**Calculated Fermi velocity and lattice parameter c of crystals with the hcp structure**

The table covers 7 crystals with the hcp structure. Its columns give the Fermi velocity and lattice parameter c, as calculated with PBE in VASP 6.6.1.

| crystal | mean Fermi velocity (×10⁵ m/s) | c (Å) |
|---|---|---|
| V | 3.1 | 4.6849 |
| Os | 7.7 | 4.3468 |
| Gd | 1.9 | 5.8283 |
| Ho | 0.9 | 5.9085 |
| Tl | 10.4 | 5.5254 |
| Re | 5.4 | 4.4807 |
| Sr | 2.7 | 7.0676 |

Of the crystals in the table, Tl has the highest Fermi velocity, at 10.4 ×10⁵ m/s. Ho has the lowest, at 0.9 ×10⁵ m/s. The table shows a tendency. The higher the Fermi velocity, the smaller the lattice parameter c, in most cases. The tendency does not hold for Tl and Re. The Fermi velocity of Tl is higher: 10.4 ×10⁵ m/s against 5.4 ×10⁵ m/s. But its lattice parameter c is larger: 5.5254 Å against 4.4807 Å.